**Results for films with (100) faces that contain phosphorus: mean nearest-neighbour distance, minimum direct gap and surface energy**

Calculations were carried out with VASP 6.6.1 at the PBEsol level for 10 films with (100) faces that contain phosphorus. The mean nearest-neighbour distance, minimum direct gap and surface energy obtained are listed below.

```
crystal	crystal structure	film	mean nearest-neighbour distance (Å)	minimum direct gap (eV)	surface energy (J/m²)
Ga2InB2P5(100)	I-4m2	3.6 Å	2.0734	0.898	0.66
Al2BAsP2(100)	Imm2	7.3 Å	2.1025	0.880	0.95
In2PN(100)	Pmn2_1	7.6 Å	2.2136	0.917	0.78
AlGa4P5(100)	I-4m2	5.8 Å	2.3369	0.658	0.96
Al3In2P5(100)	Imm2	6.0 Å	2.3850	0.767	0.91
Al6SbAs2P3(100)	C2	18.0 Å	2.4044	0.701	0.86
AlGa4As4P(100)	Imm2	6.0 Å	2.4057	0.477	0.80
Ga3Sb2P(100)	Imm2	4.2 Å	2.4077	1.400	0.50
AlInAsP(100)	Pmn2_1	8.2 Å	2.4158	1.346	0.73
GaIn2AsP2(100)	Imm2	8.2 Å	2.4540	1.185	0.64
```

The largest minimum direct gap in the table is found for Ga3Sb2P(100) (1.400 eV), and the smallest for AlGa4As4P(100) (0.477 eV). The surface energy and the minimum direct gap are found to change in opposite directions in most cases. Not every pair fits. For Al2BAsP2(100) the surface energy is 0.95 J/m² and the minimum direct gap is 0.880 eV. For AlGa4As4P(100) they are 0.80 J/m² and 0.477 eV. The minimum direct gap of Al2BAsP2(100) is larger, although its surface energy is higher. The 6 crystals that contain aluminium have a mean minimum direct gap of 0.805 eV, while the mean for the others is 1.100 eV.